## Calculated shear modulus and volume per atom of crystals that contain palladium

The table lists the shear modulus and volume per atom of 9 crystals that contain palladium, which we calculate with PET-OMat-S in UPET 0.3.1.

```json
[
  {"crystal": "CoPdRu2 (P4/mmm)", "shear modulus (GPa)": 110.07, "volume per atom (Å³)": 13.4},
  {"crystal": "Ni3Pd (Cmmm)", "shear modulus (GPa)": 81.20, "volume per atom (Å³)": 12.0},
  {"crystal": "Co3Pd2 (R-3m)", "shear modulus (GPa)": 80.28, "volume per atom (Å³)": 12.9},
  {"crystal": "PdPt2RuSi4 (Pm)", "shear modulus (GPa)": 75.32, "volume per atom (Å³)": 14.9},
  {"crystal": "PdWGe (P-62m)", "shear modulus (GPa)": 72.32, "volume per atom (Å³)": 15.5},
  {"crystal": "Pd3W3SiGe2 (P-6)", "shear modulus (GPa)": 71.94, "volume per atom (Å³)": 15.2},
  {"crystal": "AlFeNi3Pd3 (P-4m2)", "shear modulus (GPa)": 63.07, "volume per atom (Å³)": 13.0},
  {"crystal": "BaNiPdAs2 (P2_1/m)", "shear modulus (GPa)": 24.79, "volume per atom (Å³)": 21.8},
  {"crystal": "Sr2Au3PdGe4 (I2_12_12_1)", "shear modulus (GPa)": 22.30, "volume per atom (Å³)": 21.7}
]
```

Sorting by volume per atom, we find that the shear modulus mostly falls as the volume per atom rises. CoPdRu2 departs from this tendency. Its volume per atom is larger than that of Co3Pd2 (13.4 Å³ against 12.9 Å³), but its shear modulus is higher (110.07 GPa against 80.28 GPa). Among the crystals, CoPdRu2 reaches the highest shear modulus with 110.07 GPa, while Sr2Au3PdGe4 shows the lowest shear modulus with 22.30 GPa.